For 14 crystals that contain nitrogen, the table reports density, formation energy and volume per atom. All entries come from SOGGA calculations run in VASP 6.6.1.

| crystal | structure | density (g/cm³) | formation energy (eV/atom) | volume per atom (Å³) |
|---|---|---|---|---|
| ZrV2CN2 | Imm2 | 6.59 | -1.10 | 9.8 |
| TiVN | P4/nmm | 5.82 | -1.35 | 10.7 |
| Ga3AsN2 | Cmc2_1 | 6.09 | -0.36 | 14.2 |
| Zr4CN2 | I-4m2 | 6.96 | -1.41 | 13.8 |
| Nb4CN2 | I-4m2 | 8.27 | -1.01 | 11.8 |
| Ga2AsN | Cm | 5.93 | -0.28 | 16.0 |
| Ti2Ta2CN | P3m1 | 10.40 | -0.97 | 12.9 |
| TiVCN | P4mm | 5.74 | -1.15 | 9.0 |
| Nb2CN | Imm2 | 8.10 | -0.83 | 10.9 |
| Hf4CN2 | I-4m2 | 13.57 | -1.44 | 13.2 |
| HfTiCN | P4mm | 9.74 | -1.45 | 10.8 |
| YSc2InN4 | P4/mmm | 5.88 | -1.37 | 12.3 |
| TiMoCN | P4mm | 7.25 | -0.82 | 9.7 |
| Hf3BN2 | Immm | 13.26 | -1.58 | 12.0 |

Values of volume per atom range from 9.0 Å³ for TiVCN up to 16.0 Å³ for Ga2AsN. In this set, knowing the density of a crystal says little about its volume per atom. In g/cm³, density equals 1.6605 times the mean atomic mass in u divided by the volume per atom in Å³. Similar density need not mean similar volume per atom: TiVN (5.82 g/cm³, 10.7 Å³) and Ga2AsN (5.93 g/cm³, 16.0 Å³) show this.